### Calculated longitudinal speed of sound, transverse speed of sound and density of crystals of space group P2

The entries of the following table give the longitudinal speed of sound, transverse speed of sound and density of 16 crystals of space group P2, as computed with MACE-MPA-0 in MACE.

<table>
<tr><th>crystal</th><th>longitudinal speed of sound (km/s)</th><th>transverse speed of sound (km/s)</th><th>density (g/cm³)</th></tr>
<tr><td>Hf3SnSe8</td><td>3.185</td><td>1.68</td><td>6.94</td></tr>
<tr><td>Zn2TeSe</td><td>4.010</td><td>2.14</td><td>5.83</td></tr>
<tr><td>Si2GeSn3O12</td><td>3.725</td><td>2.16</td><td>4.17</td></tr>
<tr><td>Co2NiCu3Ir2</td><td>4.917</td><td>2.54</td><td>12.58</td></tr>
<tr><td>YScNb2O8</td><td>5.823</td><td>2.60</td><td>4.90</td></tr>
<tr><td>HfTa2ZnO8</td><td>5.350</td><td>2.70</td><td>8.49</td></tr>
<tr><td>LuYTaNbO8</td><td>5.228</td><td>2.79</td><td>7.42</td></tr>
<tr><td>LaYTa2O8</td><td>5.259</td><td>2.79</td><td>7.39</td></tr>
<tr><td>La2TaNbO8</td><td>5.535</td><td>2.86</td><td>6.67</td></tr>
<tr><td>Na6BiSbO8</td><td>4.918</td><td>2.90</td><td>4.69</td></tr>
<tr><td>MgZnW2O8</td><td>5.486</td><td>2.93</td><td>7.01</td></tr>
<tr><td>ZrHfSiGeO8</td><td>7.150</td><td>3.71</td><td>6.62</td></tr>
<tr><td>SiSn3O8</td><td>7.162</td><td>3.85</td><td>6.38</td></tr>
<tr><td>ZrTaSi4</td><td>7.005</td><td>4.02</td><td>6.96</td></tr>
<tr><td>HfTaVSi6</td><td>6.914</td><td>4.08</td><td>7.37</td></tr>
<tr><td>TaNbSi4</td><td>7.741</td><td>4.51</td><td>7.34</td></tr>
</table>

At 4.51 km/s, the transverse speed of sound of TaNbSi4 is highest among these crystals, and at 1.68 km/s, that of Hf3SnSe8 is lowest. On the whole, the transverse speed of sound follows the longitudinal speed of sound, with crystals of higher longitudinal speed of sound mostly showing a higher transverse speed of sound. Comparing YScNb2O8 with Na6BiSbO8 shows a departure from the tendency: YScNb2O8 has the higher longitudinal speed of sound (5.823 km/s versus 4.918 km/s) but the lower transverse speed of sound (2.60 km/s versus 2.90 km/s).

It should be kept in mind that such calculations say nothing about whether each of these crystals can be made. Some are known only on paper.